Density, density of states near the Fermi level and mean nearest-neighbour distance computed for a set of crystals that contain gallium

The density, density of states near the Fermi level and mean nearest-neighbour distance given here for 12 crystals that contain gallium are results of PBEsol calculations run in GPAW.

```
crystal            density (g/cm³)  DOS within 0.2 eV of the Fermi level (states/eV per atom)  mean nearest-neighbour distance (Å)
VGaC2 (P3m1)                   5.1                                                       0.28                               1.9481
GaNi6Si2 (P-62m)               8.0                                                       0.56                               2.3513
GaCu6Si (Pmm2)                 8.4                                                       0.27                               2.5308
GaSi (I-4m2)                   4.8                                                       0.43                               2.5928
ZrGaNi2 (Heusler)              8.4                                                       0.79                               2.6138
GaAlAs2 (P-3m1)                5.5                                                       0.37                               2.6380
GaCuSn (I4mm)                  7.8                                                       0.39                               2.7013
Li2Ga2CdSn (R3m)               5.2                                                       0.35                               2.7084
Ga2InBi3 (P3m1)                7.3                                                       0.11                               2.7648
Ga2SbCl (R-3m)                 5.2                                                       0.46                               2.8314
AlGa (C2/m)                    4.7                                                       0.39                               2.8328
Ga2Ag (I4/mmm)                 8.0                                                       0.40                               2.8620
```

VGaC2 and Li2Ga2CdSn have nearly the same density (5.1 g/cm³ and 5.2 g/cm³) but clearly different mean nearest-neighbour distances (1.9481 Å and 2.7084 Å). Within this table, the mean nearest-neighbour distance cannot be read from the density.